## Calculated volume per atom and effective hole mass of crystals of space group Pm

For 11 crystals of space group Pm, volume per atom and effective hole mass were calculated with LDA using SIESTA. The results are given below.

| crystal | volume per atom (Å³) | hole mass (mₑ) |
|---|---|---|
| AlInAsP | 23.840 | 0.2 |
| Al5Ga2InTe3Se5 | 26.822 | 0.3 |
| Al4In4Se5S3 | 25.088 | 0.3 |
| Ga2Sb2As3P | 25.409 | 0.4 |
| Al3GaIn4N8 | 12.717 | 0.5 |
| Mg2ZnCdSO3 | 14.512 | 0.5 |
| Mg2ZnCdS3O | 19.238 | 0.6 |
| MgZn3O4 | 11.519 | 0.7 |
| Mg2Zn4Ga3InO12 | 11.302 | 0.9 |
| Mg2ZnCdO4 | 12.568 | 1.0 |
| Mo4TeSe4S3 | 19.475 | 1.1 |

- Of all entries, Al5Ga2InTe3Se5 shows the largest volume per atom (26.822 Å³) and Mg2Zn4Ga3InO12 the smallest (11.302 Å³).
- The data show a tendency for effective hole mass to decrease as volume per atom increases: entries with a larger volume per atom mostly have a smaller effective hole mass.
- Mo4TeSe4S3 and Al3GaIn4N8 do not follow this tendency. Mo4TeSe4S3 has the larger volume per atom (19.475 Å³ against 12.717 Å³), but its effective hole mass is larger (1.1 mₑ against 0.5 mₑ).

The densities here come from LDA, which usually gives slightly smaller volumes than measured and therefore slightly higher densities. Some of these crystals exist only on paper, and calculations of this kind cannot show whether all of them can be made.